For each of 11 films that contain silicon, the table lists the ionisation energy, electron affinity and band gap. These are computed values, obtained with optB86b-vdW as implemented in VASP. The crystal structures had been relaxed with PBE before these calculations.

```
crystal         crystal structure                               film  ionisation energy (eV)  electron affinity (eV)  band gap (eV)
Si2GeC(11-20)                P3m1                              7.1 Å                    4.87                   4.517          0.357
SiGe2Sn(11-20)                R3m                    8.4 Å, H-capped                    4.71                   3.809          0.906
TiSiO4(010)                Pmn2_1                              9.0 Å                    7.76                   4.928          2.836
SiGeO4(100)                  P2_1                             13.2 Å                    7.08                   6.013          1.069
Si4F(111)                       –   13 Å, H-capped, F at the surface                    6.80                   5.931          0.867
SiGe(110)             zinc blende                   15.9 Å, H-capped                    4.61                   3.674          0.935
Si2Ge(001)                   C2/m                   10.1 Å, H-capped                    5.04                   3.773          1.268
SiO2(100)                P4_12_12                             12.7 Å                    7.38                   5.199          2.179
Si4Cl(111)                      –  13 Å, H-capped, Cl at the surface                    5.86                   4.962          0.898
Si4Br(111)                      –  13 Å, H-capped, Br at the surface                    5.49                   4.644          0.850
Si4H(111)                       –   13 Å, H-capped, H at the surface                    4.94                   3.912          1.024
```

As a rule, the ionisation energy is higher where the electron affinity is larger, though the rule is not strict. Compare Si4F(111) with TiSiO4(010). The electron affinity of Si4F(111) is larger (5.931 eV against 4.928 eV), while its ionisation energy is lower (6.80 eV against 7.76 eV), contrary to the tendency. Of the crystals in the table, SiGeO4(100) has the largest electron affinity (6.013 eV) and SiGe(110) the smallest (3.674 eV).